### Crystals that contain selenium: linear thermal expansion coefficient at 300 K and density from calculation

We calculated the linear thermal expansion coefficient at 300 K and density of 7 crystals that contain selenium using PET-OMAD-S as implemented in UPET. The table below collects the values.

| crystal | linear thermal expansion at 300 K (×10⁻⁶/K) | density (g/cm³) |
|---|---|---|
| KCu2Se2 (I4/mmm) | 28.14 | 5.2 |
| InAgSe2 (R-3m) | 19.73 | 7.3 |
| Ba4SeS3 (Pm-3m) | 14.42 | 4.6 |
| Sr2TeSe (P4/mmm) | 14.02 | 4.8 |
| RhSe2 (Pa-3) | 10.15 | 8.1 |
| MgZn2Se3 (P3m1) | 6.32 | 4.6 |
| Zn2SeO (P-4m2) | 4.27 | 5.7 |

Knowing the density of a crystal here said little about its linear thermal expansion coefficient at 300 K.